**Films with (11-20) faces: calculated electron affinity and band gap**

Here are the electron affinity and band gap I calculated for 11 films with (11-20) faces, using HSE06@PBE as implemented in GPAW 26.7.0. For the structures, I took the ones previously relaxed with r2SCAN.

```
crystal          crystal structure             film  electron affinity (eV)  band gap (eV)
MgHgSe2(11-20)                 R3m           10.7 Å                   4.304           1.91
LaLuO3(11-20)                 P3m1            5.6 Å                   1.286           4.04
AlGaSbAs(11-20)               P3m1            4.2 Å                   3.461           2.24
GeTe(11-20)                    R3m            6.3 Å                   4.162           1.05
KInS2(11-20)                  R-3m            5.8 Å                   2.607           2.69
Zn3SeS2(11-20)                P3m1            7.7 Å                   3.337           3.35
AlAs(11-20)               wurtzite           14.0 Å                   3.616           2.12
InP(11-20)                wurtzite            6.3 Å                   3.975           1.90
SiC(11-20)                wurtzite  7.7 Å, H-capped                   1.701           4.04
MgCdS2(11-20)                 P3m1            6.1 Å                   3.343           3.52
CsLuS2(11-20)                 R-3m            4.0 Å                   1.774           3.92
```

The mean band gap is 3.37 eV for the 4 crystals that contain sulfur and 2.47 eV for all the others. The electron affinity tends to move opposite to the band gap, in the sense that crystals whose band gap is larger mostly have a smaller electron affinity. MgCdS2(11-20) and KInS2(11-20) go against the trend. With a band gap of 3.52 eV, MgCdS2(11-20) lies above KInS2(11-20) at 2.69 eV, while its electron affinity is larger, at 3.343 eV against 2.607 eV.